Results for films with (10-11) faces: mean nearest-neighbour distance and ionisation energy

The values in this table were calculated, not taken from elsewhere: mean nearest-neighbour distance and ionisation energy for 8 films with (10-11) faces, from r2SCAN runs in the unnamed code.

```
crystal            crystal structure                    film  mean nearest-neighbour distance (Å)  ionisation energy (eV)
LiNbO3(10-11)                      –   9 Å, O at the surface                                 1.88                     7.6
ZnGeO3(10-11)                    R-3                   8.2 Å                                 1.82                     7.4
GeO2(10-11)                   P3_121                   3.4 Å                                 1.85                     7.2
Zr2Ge4SO11(10-11)                  –  12 Å, S at the surface                                 1.89                     6.7
CaSnO3(10-11)                    R-3                  13.6 Å                                 2.07                     5.2
CaMg2Sb2(10-11)                P-3m1                  14.2 Å                                 2.87                     5.1
SnSb2Te2S2(10-11)               R-3m                   3.5 Å                                 2.66                     4.6
Ca2SF2(10-11)                  P-3m1                   9.0 Å                                 2.30                     2.4
```

There was a general tendency for a higher ionisation energy to go with a smaller mean nearest-neighbour distance. This did not hold for CaMg2Sb2(10-11) compared with Ca2SF2(10-11). With a higher ionisation energy of 5.1 eV against 2.4 eV, CaMg2Sb2(10-11) still had a larger mean nearest-neighbour distance, 2.87 Å against 2.30 Å.